Listed below are 8 crystals that contain selenium together with their volume per atom and density, as obtained from calculations with PBE in VASP. The column for mean atomic mass requires no calculation, since it is determined by the chemical formula.

```
crystal   structure  volume per atom (Å³)  mean atomic mass (u)  density (g/cm³)
Be3CdSe4         Cm                 20.02                  56.9            4.721
Zn3BeSe4       Pmm2                 21.98                  65.1            4.920
SiSe4         Im-3m                 23.06                  68.8            4.954
HfIn2Se5       P3m1                 30.25                 100.4            5.510
MgCd3Se4     P4/mmm                 23.18                  84.7            6.066
BiSe4        I4/mmm                 27.55                 105.0            6.327
BiAs4Se      P4/mmm                 24.40                  97.9            6.665
Sb5Se        P4/mmm                 26.20                 114.6            7.265
```

Crystals with a higher mean atomic mass tend to have a higher density as well, although the relation is not strict. The trend does not hold for all pairs. The mean atomic mass of HfIn2Se5 is higher than that of MgCd3Se4 (100.4 u against 84.7 u), but its density is lower (5.510 g/cm³ against 6.066 g/cm³). Although the atoms of HfIn2Se5 are heavier than those of MgCd3Se4, HfIn2Se5 has the lower density. This follows entirely from the volume per atom, which is 30.25 Å³ for HfIn2Se5 and 23.18 Å³ for MgCd3Se4. Among the entries, Sb5Se has the highest density, at 7.265 g/cm³, and Be3CdSe4 has the lowest density, at 4.721 g/cm³.